Crystals of space group Fm-3m that contain gold compared by volume per atom and density

Calculated values of volume per atom and density are tabulated for 10 crystals of space group Fm-3m that contain gold. The method is PBE and the unnamed program. The mean atomic mass is not a calculated result. It follows from the formula.

```
crystal,volume per atom (Å³),density (g/cm³),mean atomic mass (u)
Rb2AuPtC6N6,23.9,3.13,45
Rb2AlAuBr6,31.7,4.58,87
Al2Au,18.6,7.49,84
AuGe7,19.3,7.57,88
Au3As,18.5,14.91,166
LiAu6,18.6,15.19,170
Au,21.5,15.23,197
NaAu7,18.1,16.05,175
AuW3,16.5,18.82,187
Au3Ir,17.1,19.02,196
```

On the whole, the density is lower where the volume per atom is larger. Compare Au with Al2Au: the volume per atom is 21.5 Å³ and 18.6 Å³ respectively, so Au has the larger volume per atom, yet its density is higher (15.23 g/cm³ against 7.49 g/cm³).

The mean atomic mass of Au is 197 u, compared with 84 u for Al2Au. This heavier mass more than makes up for its larger volume per atom, so Au is the denser. Rb2AlAuBr6 has the largest volume per atom in the table (31.7 Å³) and AuW3 the smallest (16.5 Å³).